Calculated formation energy and lattice parameter a of crystals of space group P-6 that contain nitrogen

For 10 crystals of space group P-6 that contain nitrogen we ran LDA calculations in SIESTA. The table shows the resulting formation energy and lattice parameter a. We list the mean atomic mass for reference. It is obtained from the formula alone.

```
crystal,formation energy (eV/atom),a (Å),mean atomic mass (u)
TaNbN2,-1.8220,5.17,75
Ta2Nb2RuMoN6,-1.1550,5.13,69
ZrTa2Nb2MoN6,-1.7142,5.19,68
TaVN2,-1.7561,5.00,65
Ta2Nb2VMoN6,-1.5451,5.10,65
Na3Ga2Tl3N6,0.0961,7.25,65
TiTa2Nb2MoN6,-1.7107,5.13,65
Na3Ga2In3N6,-0.1840,7.12,45
Na3Sc3Ga2N6,-1.0017,6.79,31
Na3Al3Ga2N6,-0.5570,6.76,27
```

Among these crystals, Na3Ga2Tl3N6 has the largest lattice parameter a (7.25 Å) and TaVN2 the smallest (5.00 Å). If you compare pairs of crystals, the one with the larger lattice parameter a mostly also has the higher formation energy. Not every pair follows this. For TaNbN2 the lattice parameter a is 5.17 Å and the formation energy is -1.8220 eV/atom. For Ta2Nb2VMoN6 they are 5.10 Å and -1.5451 eV/atom. So the larger lattice parameter a here comes with the lower formation energy. Averaged over the 6 crystals that contain tantalum, the lattice parameter a is 5.12 Å, compared with 6.98 Å for the rest.